Below are 8 crystals of space group I-42d that contain tellurium with their formation energy and lattice parameter a, all calculated with MACE-MPA-0 using MACE 0.3.16.

```json
[
  {"crystal": "InCuTe2", "formation energy (eV/atom)": -0.3029, "a (Å)": 6.30},
  {"crystal": "MnCdTe2", "formation energy (eV/atom)": -0.3244, "a (Å)": 6.53},
  {"crystal": "NaGaTe2", "formation energy (eV/atom)": -0.6201, "a (Å)": 7.23},
  {"crystal": "Lu2GeTe", "formation energy (eV/atom)": -0.5608, "a (Å)": 6.59},
  {"crystal": "Lu2SnTe", "formation energy (eV/atom)": -0.4171, "a (Å)": 6.65},
  {"crystal": "AlAgTe2", "formation energy (eV/atom)": -0.3891, "a (Å)": 6.46},
  {"crystal": "MgCdTe2", "formation energy (eV/atom)": -0.6914, "a (Å)": 6.59},
  {"crystal": "GaAgTe2", "formation energy (eV/atom)": -0.3192, "a (Å)": 6.46}
]
```

- The largest lattice parameter a belongs to NaGaTe2, at 7.23 Å, and the smallest lattice parameter a to InCuTe2, at 6.30 Å.
- As a tendency, the lattice parameter a is smaller where the formation energy is higher.
- Lu2SnTe breaks this tendency: its formation energy is higher than that of MgCdTe2 (-0.4171 eV/atom against -0.6914 eV/atom), yet its lattice parameter a is larger (6.65 Å against 6.59 Å).